**Elemental crystals: volume per atom and density**

The volume per atom and density given here for 14 elemental crystals were obtained by calculation, using r2SCAN as implemented in the unnamed plane-wave code.

<table>
<tr><th>crystal</th><th>structure</th><th>volume per atom (Å³)</th><th>density (g/cm³)</th></tr>
<tr><td>Ir</td><td>diamond</td><td>21.1</td><td>15.1</td></tr>
<tr><td>Ta</td><td>P6_322</td><td>22.9</td><td>13.1</td></tr>
<tr><td>Ag</td><td>P6/mmm</td><td>17.7</td><td>10.1</td></tr>
<tr><td>Cd</td><td>P-1</td><td>22.6</td><td>8.3</td></tr>
<tr><td>Te</td><td>fcc</td><td>28.3</td><td>7.5</td></tr>
<tr><td>Nb</td><td>P6_3/mmc</td><td>21.4</td><td>7.2</td></tr>
<tr><td>Te</td><td>P2_12_12</td><td>34.1</td><td>6.2</td></tr>
<tr><td>Br</td><td>Immm</td><td>31.6</td><td>4.2</td></tr>
<tr><td>Ba</td><td>P4/mmm</td><td>59.7</td><td>3.8</td></tr>
<tr><td>Ba</td><td>fcc</td><td>67.6</td><td>3.4</td></tr>
<tr><td>Ba</td><td>Cmce</td><td>68.5</td><td>3.3</td></tr>
<tr><td>Si</td><td>Im-3m</td><td>25.1</td><td>1.9</td></tr>
<tr><td>P</td><td>Cmme</td><td>27.7</td><td>1.9</td></tr>
<tr><td>Cs</td><td>P-1</td><td>121.4</td><td>1.8</td></tr>
</table>

Of all crystals in the table, Ir has the highest density (15.1 g/cm³) and Cs the lowest (1.8 g/cm³). Crystals with a higher density mostly have a smaller volume per atom, though not in every case. Te (P2_12_12) and Si go against this tendency. The density of Te (P2_12_12) (6.2 g/cm³) is higher than that of Si (1.9 g/cm³), yet its volume per atom (34.1 Å³) is larger than the volume per atom of Si (25.1 Å³). Compared with Si, the crystal Te (P2_12_12) has a larger volume per atom but still a higher density. Its heavier atoms explain this: the mean atomic mass is 127.6 u for Te (P2_12_12) and 28.1 u for Si.